For this exercise we calculated the densities of states near the Fermi level of 9 crystals that contain carbon with vdW-DF-cx, using SIESTA, and collected the results in the table. Each crystal structure was first relaxed with PBE, and the calculations started from these geometries. Mind that the mean atomic mass was not calculated in the same sense as the other columns: it is fixed by the chemical formula.

```
crystal   structure  mean atomic mass (u)  DOS within 0.2 eV of the Fermi level (states/eV per atom)
CrNiC2O6        R-3                    23                                                      0.494
TiNb2CN2       I4mm                    46                                                      0.406
Al4SiC2        R-3m                    23                                                      0.237
ZrTa2C3        Immm                    82                                                      0.291
Mg3B5C         Amm2                    15                                                      0.152
Cr2AlC     P6_3/mmc                    36                                                      0.829
FeNiC2O6        R-3                    23                                                      0.755
Zr2HfCN2       Immm                    67                                                      0.270
ZrTiCS          R3m                    46                                                      0.383
```

The density of states near the Fermi level ranges from 0.152 states/eV per atom for Mg3B5C to 0.829 states/eV per atom for Cr2AlC. Knowing the density of states near the Fermi level of a crystal here tells us little about its mean atomic mass.